## Table of minimum direct gap and electron affinity for films with (100) faces

The table lists the minimum direct gap and electron affinity of 6 films with (100) faces, all calculated with PBEsol+D3(BJ) in SIESTA. Before these calculations, we relax the crystal structures with r2SCAN.

| crystal | crystal structure | film | minimum direct gap (eV) | electron affinity (eV) |
|---|---|---|---|---|
| In5Sb2P3(100) | Imm2 | 4.3 Å | 1.60 | 3.494 |
| Al2InSb3(100) | Imm2 | 4.4 Å | 1.47 | 3.497 |
| AlIn2Sb3(100) | I-4m2 | 4.5 Å | 1.17 | 3.627 |
| Al2CuAsSe2(100) | I-4m2 | 3.9 Å | 0.98 | 3.735 |
| Ga2InSb3(100) | I-4m2 | 4.4 Å | 0.83 | 3.862 |
| MgGa2SiN4(100) | I-42m | 11.4 Å | 0.20 | 5.566 |

- The electron affinity is largest for MgGa2SiN4(100) and smallest for In5Sb2P3(100): 5.566 eV against 3.494 eV.
- The ranking by electron affinity is the ranking by minimum direct gap turned upside down, without exception.
- On average, the electron affinity is 3.620 eV for the 3 crystals that contain aluminium and 4.307 eV for the others.